Table of distance to the site's neighbours, substitution energy and change in volume per atom for silicon-doped crystals that contain oxygen

Using MACE and MACE-MPA-0, we calculated the distance to the site's neighbours, substitution energy and change in volume per atom for 11 silicon-doped crystals that contain oxygen, and the table shows the results.

```
crystal	crystal structure	defect	mean distance to neighbours (Å)	substitution energy (eV)	change in volume (%)
Mg2As2O7	C2/m	Si-doped, cell of 33 atoms	1.65	-3.667	-1.9
ScZnAlO4	R3m	Si-doped, cell of 28 atoms	1.77	1.846	-0.3
InGaZnO4	R3m	Si-doped, cell of 28 atoms	1.77	-1.401	-1.3
Ga4GeO8	C2/m	Si-doped, cell of 26 atoms	1.84	-1.506	-2.2
ScInCu2O4	P2/m	Si-doped, cell of 32 atoms	1.85	-2.255	-5.1
AlGaO3	R-3	Si-doped, cell of 40 atoms	1.86	-1.129	-1.2
Al3GaO6	Cm	Si-doped, cell of 30 atoms	1.86	2.236	-0.8
ScAl2GaO6	R3	Si-doped, cell of 40 atoms	1.87	-1.287	-1.5
Ti4SN4O	Cm	Si-doped, cell of 30 atoms	2.24	0.842	-10.9
CaO	rock salt	Si-doped, cell of 32 atoms	2.67	9.910	5.9
La2O3	P-3m1	Si-doped, cell of 30 atoms	2.93	7.594	4.6
```

Si-doped CaO has the highest substitution energy in the table, at 9.910 eV, and Si-doped Mg2As2O7 the lowest, at −3.667 eV. A larger change in volume per atom mostly comes with a higher substitution energy. Not every crystal fits. Si-doped Mg2As2O7 has a change in volume per atom of −1.9 % and Si-doped Ti4SN4O one of −10.9 %, so the change in volume per atom of Si-doped Mg2As2O7 is larger. Yet the substitution energy of Si-doped Mg2As2O7 is lower: −3.667 eV against 0.842 eV. These are neutral defects, and any atom added or removed is exchanged with its pure element.